### Calculated surface energy and mean nearest-neighbour distance of films with (001) faces

For 7 films with (001) faces I computed the surface energy and mean nearest-neighbour distance with EAM in LAMMPS 22 Jul 2025. The table gives the results.

```
crystal,crystal structure,film,surface energy (J/m²),mean nearest-neighbour distance (Å)
Zr2Cu(001),I4/mmm,5.5 Å,1.30,2.781
AlNi(001),P2_13,6.9 Å,1.82,2.399
TiMo2(001),Fmmm,19.7 Å,2.29,2.730
AgAu4(001),C2/m,18.4 Å,1.28,2.802
Al4Cu(001),Immm,14.0 Å,1.02,2.654
Fe(001),bcc,5.6 Å,1.78,2.474
Nb(001),bcc,21.5 Å,2.36,2.818
```

Nb(001) has the largest mean nearest-neighbour distance in the table (2.818 Å), and AlNi(001) has the smallest mean nearest-neighbour distance (2.399 Å). The mean nearest-neighbour distance and the surface energy do not appear to be related in any clear way here. AgAu4(001) and Nb(001) are almost equal in mean nearest-neighbour distance, at 2.802 Å and 2.818 Å. Their surface energies, 1.28 J/m² and 2.36 J/m², are clearly apart.